## Calculated Fermi velocity and density of states near the Fermi level of crystals of space group I4mm

This table records the Fermi velocity and density of states near the Fermi level calculated for 6 crystals of space group I4mm. FLEUR was used with PBEsol throughout. The crystal structures had been relaxed with PBE before these calculations.

\begin{tabular}{lrr}
\hline
crystal & mean Fermi velocity (×10⁵ m/s) & DOS within 0.2 eV of the Fermi level (states/eV per atom) \\
\hline
MnFeNi & 2.257 & 1.43 \\
NiCuRh & 2.637 & 1.34 \\
PdWSi & 3.206 & 0.92 \\
CoNiCu & 3.103 & 0.92 \\
TiNiCu & 3.487 & 0.49 \\
WSiGe & 4.716 & 0.18 \\
\hline
\end{tabular}

The highest Fermi velocity in the table, 4.716 ×10⁵ m/s, was found for WSiGe. The lowest, 2.257 ×10⁵ m/s, was found for MnFeNi. Where the density of states near the Fermi level was higher, the Fermi velocity was usually lower.